**Table of calculated surface energy and mean nearest-neighbour distance: films with (100) faces**

The surface energy and mean nearest-neighbour distance of 12 films with (100) faces are listed in the table below. All values were calculated with r2SCAN in the unnamed plane-wave code.

```
crystal          crystal structure    film  surface energy (J/m²)  mean nearest-neighbour distance (Å)
Sc4InN5(100)                  C2/m  18.4 Å                  3.439                               2.1547
TaMo(100)                     Cmmm   8.1 Å                  3.411                               2.6544
TaAl3(100)                  I4/mmm   3.8 Å                  2.190                               2.6659
AlCoAg(100)                   I4mm   5.8 Å                  1.853                               2.4412
AlCu(100)                     C2/m  18.9 Å                  1.500                               2.4495
NiPdSiGe(100)               Pmn2_1  10.3 Å                  1.473                               2.3340
ZrTiSi2Ge2(100)                 C2   4.4 Å                  1.256                               2.5023
Sr2ZrTiO6(100)                I4/m   5.7 Å                  1.081                               2.0114
Ag8Au(100)                  I4/mmm   8.6 Å                  1.077                               2.8264
SiGeO4(100)                   Cmmm   6.1 Å                  1.076                               1.7354
PdSe2(100)                    Pa-3  15.8 Å                  0.284                               2.4531
InSnBi(100)                   I4mm   7.2 Å                  0.212                               3.0955
```

The surface energy is highest for Sc4InN5(100) (3.439 J/m²) and lowest for InSnBi(100) (0.212 J/m²). No clear relation between mean nearest-neighbour distance and surface energy is apparent in this table. Despite almost equal mean nearest-neighbour distances, 2.4412 Å for AlCoAg(100) and 2.4531 Å for PdSe2(100), the two differ markedly in surface energy: 1.853 J/m² against 0.284 J/m².